## Calculated gap between filled and empty levels and defect formation energy for point defects in crystals that contain oxygen

Listed below are the gap between filled and empty levels and defect formation energy of 14 point defects in crystals that contain oxygen. All values were calculated with PBE using VASP.

```
crystal	crystal structure	defect	gap between filled and empty levels (eV)	defect formation energy (eV)
Zn2Al3InO8	Cm	Zn interstitial, cell of 29 atoms	0.89	4.59
ZrHfO4	I4_1/a	Zr-on-Hf antisite, cell of 24 atoms	4.21	0.28
BaTiO3	R3m	Ti vacancy, −1.6% biaxial strain in the (0001) plane, cell of 34 atoms	0.00	13.63
MgZn5O6	R3	O vacancy (site 4 of 4), cell of 23 atoms	1.35	3.76
MgZnO2	P3m1	O vacancy (next to 1 Mg and 3 Zn), cell of 31 atoms	1.49	4.28
HfTiSi2O8	Cmmm	O vacancy (next to 1 Hf, 1 O and 2 Si), cell of 23 atoms	0.21	4.52
Sr2HfTiO6	I4/m	Hf vacancy, cell of 39 atoms	0.00	15.73
GaInO3	R-3	In interstitial, cell of 41 atoms	0.00	5.70
TiSiO4	P-6m2	Si vacancy, cell of 35 atoms	0.00	16.15
NiCO3	R-3c	O vacancy, cell of 29 atoms	0.93	4.38
AlGaO3	R32	Al vacancy, cell of 39 atoms	0.00	11.63
Al3GaO6	R3	Ga-on-Al antisite (site 2 of 3), cell of 70 atoms	4.47	3.11
Y2TaNbO8	P2	O vacancy (site 3 of 4), cell of 23 atoms	0.76	6.44
CaPtO3	Cmcm	Pt vacancy, cell of 29 atoms	0.00	3.74
```

The mean gap between filled and empty levels is 0.05 eV for the 4 crystals that contain titanium and 1.41 eV for all others in the table. Crystals with a higher defect formation energy tend to have a smaller gap between filled and empty levels. The Zn interstitial in Zn2Al3InO8 does not follow this tendency. Compared with the Pt vacancy in CaPtO3, it has the higher defect formation energy (4.59 eV against 3.74 eV), but the larger gap between filled and empty levels (0.89 eV against 0.00 eV). All defects are taken as neutral. Their energies are given for atoms exchanged with the pure elements.